**Point defects in crystals that contain strontium and their maximum atomic spin moment and maximum gap near the Fermi level**

For 11 point defects in crystals that contain strontium, this entry gives maximum atomic spin moment and maximum gap near the Fermi level as obtained from r2SCAN calculations in VASP 6.6.1.

```
crystal    crystal structure                      defect  max. spin moment of an atom (μB)  max. gap near the Fermi level (eV)
SrF2                fluorite   S-doped, cell of 24 atoms                              0.51                                 5.1
SrCl2               fluorite                    6.25% Se                              0.45                                 4.6
SrSiO3                  C2/c  In-doped, cell of 30 atoms                              0.19                                 4.1
SrBrF                 P4/nmm   S-doped, cell of 24 atoms                              0.52                                 3.9
SrSnO3                   R-3  Al-doped, cell of 30 atoms                              0.16                                 3.3
Sr2NbAlO6              Fm-3m  Zn-doped, cell of 40 atoms                              0.17                                 3.2
SrAlGaS4              P4/nbm  Sn-doped, cell of 28 atoms                              0.19                                 2.3
Sr2ZrTiO6               I4/m                     4.17% N                              0.49                                 2.2
SrMg2N2                P-3m1   C-doped, cell of 30 atoms                              0.33                                 1.7
BaSrO2                 P-6m2   P-doped, cell of 36 atoms                              0.30                                 1.4
SrO                rock salt  Si-doped, cell of 32 atoms                              0.49                                 1.2
```

Across these crystals, maximum gaps near the Fermi level and maximum atomic spin moments vary without evident connection. S-doped SrF2 shows the largest maximum gap near the Fermi level in the table (5.1 eV), while Si-doped SrO shows the smallest (1.2 eV).